**Outward shift of the neighbours and gap between filled and empty levels of point defects in crystals that contain aluminium from calculation**

The outward shift of the neighbours and gap between filled and empty levels in this table belong to 9 point defects in crystals that contain aluminium and result from calculations with r2SCAN in VASP.

| crystal | crystal structure | defect | mean outward shift of neighbours (Å) | gap between filled and empty levels (eV) |
|---|---|---|---|---|
| Al3SbAs2 | I-4m2 | Al-on-Sb antisite, cell of 54 atoms | −0.058 | 0.000 |
| AlIn2N3 | Cm | In vacancy (site 2 of 4), cell of 35 atoms | 0.193 | 0.073 |
| Al3In2As4P | Imm2 | As vacancy (site 1 of 4), cell of 29 atoms | −0.145 | 0.000 |
| AlP | wurtzite | Al-on-P antisite, cell of 36 atoms | 0.170 | 0.136 |
| TaAlO4 | C2/m | Ta-on-Al antisite, cell of 36 atoms | 0.114 | 1.066 |
| Al2O3 | R-3 | Al vacancy (site 2 of 3), cell of 39 atoms | 0.112 | 0.019 |
| InAlN2 | P3m1 | N vacancy (next to 1 Al and 3 In), cell of 35 atoms | −0.065 | 0.000 |
| GaAlAs2 | Cm | Al-on-Ga antisite (site 1 of 2), cell of 32 atoms | −0.004 | 1.414 |
| Al3In3SbAs5 | P3m1 | Al vacancy (next to 1 As and 3 Sb), cell of 35 atoms | −0.338 | 0.000 |

In general, a larger gap between filled and empty levels goes with a larger outward shift of the neighbours in this table. The tendency breaks for the Al-on-Ga antisite in GaAlAs2 and the In vacancy in AlIn2N3. With 1.414 eV against 0.073 eV, the gap between filled and empty levels of the Al-on-Ga antisite in GaAlAs2 is larger, yet its outward shift of the neighbours (−0.004 Å) is smaller than that of the In vacancy in AlIn2N3 (0.193 Å). Of all entries, the In vacancy in AlIn2N3 shows the largest outward shift of the neighbours (0.193 Å) and the Al vacancy in Al3In3SbAs5 the smallest (−0.338 Å). The mean outward shift of the neighbours is −0.136 Å for the 4 crystals that contain arsenic and 0.105 Å for the rest.